For 7 point defects in crystals that contain sulfur, the table gives the maximum shift of a host atom and outward shift of the neighbours. These are calculated values, obtained with PBE+D3(BJ) in GPAW 26.7.0.

```
crystal,crystal structure,defect,max. shift of a host atom (Å),mean outward shift of neighbours (Å)
TiSnSeS3,P3m1,"S vacancy (site 2 of 3), cell of 23 atoms",0.3,0.261
PtS2,CdI2 type,"Pt vacancy, cell of 26 atoms",0.4,0.174
Ga4TeSe2S,P3m1,"S-on-Ga antisite (site 3 of 4), cell of 32 atoms",0.9,0.152
Ga2SeS,P3m1,"Ga-on-Se antisite (site 2 of 2), cell of 32 atoms",0.1,0.100
Ga3InSe2S2,P3m1,"Ga-on-Se antisite (site 1 of 2), cell of 32 atoms",0.1,0.075
TaMoS4,P-6m2,"Ta vacancy, cell of 23 atoms",0.1,0.021
ZrHf2S6,P-3m1,"Zr vacancy, cell of 35 atoms",0.1,-0.037
```

Crystals with a larger outward shift of the neighbours tend to have a larger maximum shift of a host atom as well, though the trend has exceptions. The trend does not hold for the S vacancy in TiSnSeS3 compared with the S-on-Ga antisite in Ga4TeSe2S. Although the S vacancy in TiSnSeS3 has the larger outward shift of the neighbours, 0.261 Å against 0.152 Å, its maximum shift of a host atom of 0.3 Å is smaller than the 0.9 Å of the S-on-Ga antisite in Ga4TeSe2S.